## Calculated Drude plasma energy and lattice parameter a for crystals of the CdI2 type

This table lists the Drude plasma energy and lattice parameter a of 9 crystals of the CdI2 type, as calculated with PBEsol in the unnamed code. The mean atomic mass is not a calculated result but follows from the formula.

| crystal | Drude plasma energy (eV) | a (Å) | mean atomic mass (u) |
|---|---|---|---|
| Sc2C | 2.76 | 3.2876 | 34.0 |
| Ti2O | 3.63 | 2.9533 | 37.2 |
| Li2F | 4.44 | 2.8594 | 11.0 |
| Nb2B | 4.70 | 3.1589 | 65.5 |
| Ag2O | 4.84 | 3.0885 | 77.2 |
| Ag2H | 6.44 | 2.9202 | 72.2 |
| W2Mo | 7.93 | 4.4506 | 154.5 |
| Ge2O | 8.56 | 2.9057 | 53.8 |
| RhRu2 | 8.81 | 2.6659 | 101.7 |

The table shows a tendency for a higher mean atomic mass to go along with a higher Drude plasma energy. One exception is Ag2O: its mean atomic mass is higher than that of Ge2O (77.2 u against 53.8 u), yet its Drude plasma energy is lower (4.84 eV against 8.56 eV). Drude plasma energy ranges from 2.76 eV for Sc2C to 8.81 eV for RhRu2.